Below are Poisson's ratio, volume per atom and elastic constant C13 of 13 crystals of space group P4mm. All values come from SevenNet-0 calculations run in SevenNet.

```
crystal     Poisson's ratio  volume per atom (Å³)  C13 (GPa)
Sr2ZrHfO6            0.3031                14.557         84
CoCuPtRu             0.3895                12.870        190
Al3CoNiPt            0.4248                12.848        159
Al5Ni3CuIr           0.4173                12.763        145
Al5Ni3CuRh           0.4061                12.650        146
Co2Cu4PdPt           0.3636                12.575        131
Co2NiAg              0.3691                12.507        130
HfVW2N2              0.3587                12.244        207
Co3Ni3Ru2            0.3751                11.542        201
Co3Ni3Cu2            0.3509                11.127        140
ZrHfTi2N4            0.3261                10.896        196
FeCo2Ni              0.3264                10.815        161
HfV3CN3              0.4325                 9.810        167
```

Knowing the elastic constant C13 of a crystal here says little about its Poisson's ratio. The Poisson's ratio spans 0.3031 (Sr2ZrHfO6) to 0.4325 (HfV3CN3). Whether every crystal here can actually be made is not settled by calculations of this kind. Some are known only on paper.